**Calculated estimated Vickers hardness, volume per atom, density and lattice parameter c for crystals of space group P31m**

Listed below are 6 crystals of space group P31m with their estimated Vickers hardness, volume per atom, density and lattice parameter c. All values were calculated with PBE in Quantum ESPRESSO 7.5.

<table>
<tr><th>crystal</th><th>estimated Vickers hardness (GPa)</th><th>volume per atom (Å³)</th><th>density (g/cm³)</th><th>c (Å)</th></tr>
<tr><td>AlGa2In3N6</td><td>10.8</td><td>13.6</td><td>6.04</td><td>5.53</td></tr>
<tr><td>B6Sb3AsP2</td><td>16.0</td><td>15.3</td><td>5.12</td><td>5.80</td></tr>
<tr><td>B6As2PN3</td><td>20.1</td><td>9.5</td><td>4.17</td><td>4.98</td></tr>
<tr><td>Si5SnC6</td><td>24.3</td><td>11.3</td><td>4.05</td><td>5.20</td></tr>
<tr><td>Al5GaN6</td><td>17.8</td><td>10.8</td><td>3.69</td><td>5.06</td></tr>
<tr><td>B6AsP2N3</td><td>24.5</td><td>9.2</td><td>3.67</td><td>4.93</td></tr>
</table>

The density and the estimated Vickers hardness broadly run in opposite directions: the crystals with a higher density mostly have a lower estimated Vickers hardness. This does not hold for B6As2PN3 and Al5GaN6. The density of B6As2PN3 is higher (4.17 g/cm³ against 3.69 g/cm³), but its estimated Vickers hardness is higher, at 20.1 GPa against 17.8 GPa.